We computed the electron affinity, minimum direct gap, ionisation energy and surface energy of 9 films that contain carbon at the PBEsol level in the unnamed plane-wave code, and the table gathers the values.

| crystal | crystal structure | film | electron affinity (eV) | minimum direct gap (eV) | ionisation energy (eV) | surface energy (J/m²) |
|---|---|---|---|---|---|---|
| TaSi3C4(11-20) | P3m1 | 6.3 Å | 4.1 | 0.488 | 4.6 | 2.281 |
| Mg2C(110) | antifluorite | 11.5 Å | 3.5 | 0.519 | 4.0 | 1.444 |
| ZnCN2(110) | I-42d | 15.5 Å | 3.1 | 3.438 | 6.1 | 0.370 |
| CaC2(001) | I4/mmm | 6.3 Å | 3.8 | 2.231 | 5.8 | 0.708 |
| RbSrCO3F(11-20) | P-6m2 | 13.2 Å | 1.6 | 3.749 | 5.4 | 0.453 |
| Si2GeC(100) | Pmn2_1 | 10.1 Å | 4.6 | 0.692 | 4.9 | 1.071 |
| Si5Ge4C(11-20) | R3m | 3.8 Å | 4.5 | 0.669 | 5.1 | 0.736 |
| MgCN2(11-20) | P6_3/mmc | 6.5 Å | 2.2 | 3.313 | 5.5 | 0.732 |
| In2CS(11-20) | P3m1 | 5.7 Å | 4.6 | 0.210 | 4.8 | 0.920 |

At the top end of the surface energy values sits TaSi3C4(11-20) with 2.281 J/m². At the bottom end is ZnCN2(110) with 0.370 J/m². As a rule, though not a strict one, the ionisation energy decreases as the surface energy increases. The trend does not hold for TaSi3C4(11-20) and Mg2C(110). Although the surface energy of TaSi3C4(11-20) is higher (2.281 J/m² versus 1.444 J/m²), its ionisation energy (4.6 eV) is higher than that of Mg2C(110) (4.0 eV). Of the crystals listed, 3 contain silicon. Their surface energy averages 1.363 J/m², against 0.771 J/m² for the remaining ones.